Listed here are change in volume per atom and maximum gap near the Fermi level for 10 point defects in crystals that contain titanium. They were obtained from calculations with VASP 6.6.1 at the PBEsol level.

| crystal | crystal structure | defect | change in volume (%) | max. gap near the Fermi level (eV) |
|---|---|---|---|---|
| TiSi6C7 | R3m | 5.56% Al | 0.790 | 0.56 |
| Ba2SrTi3O9 | P4mm | Ni-doped, cell of 30 atoms | −2.358 | 0.61 |
| TiPN3 | Amm2 | Sb-doped, cell of 30 atoms | 1.367 | 0.62 |
| HfTiO4 | P2_1/m | Pd-doped, cell of 24 atoms | 0.942 | 0.81 |
| TiCoSb | half-Heusler | Te-doped, cell of 24 atoms | 0.069 | 1.11 |
| TiO2 | Pnma | N-doped, cell of 24 atoms | 1.507 | 1.35 |
| SrTiO3 | cubic perovskite | Sc-doped, cell of 40 atoms | 1.854 | 1.87 |
| BaSr7Ti8O24 | Pm-3m | Y-doped, cell of 40 atoms | −0.603 | 2.01 |
| BaSrTi2O6 | R3m | Sb-doped, cell of 30 atoms | 1.180 | 2.20 |
| Sr2HfTiO6 | I4/m | Nb-doped, cell of 40 atoms | −0.450 | 2.59 |

No clear relation between the change in volume per atom and the maximum gap near the Fermi level is apparent in this table. Of the crystals listed, Nb-doped Sr2HfTiO6 has the largest maximum gap near the Fermi level, at 2.59 eV, and TiSi6C7 with 5.56% Al the smallest, at 0.56 eV. The 5 crystals that contain strontium have a mean maximum gap near the Fermi level of 1.86 eV. For the others the mean is 0.89 eV.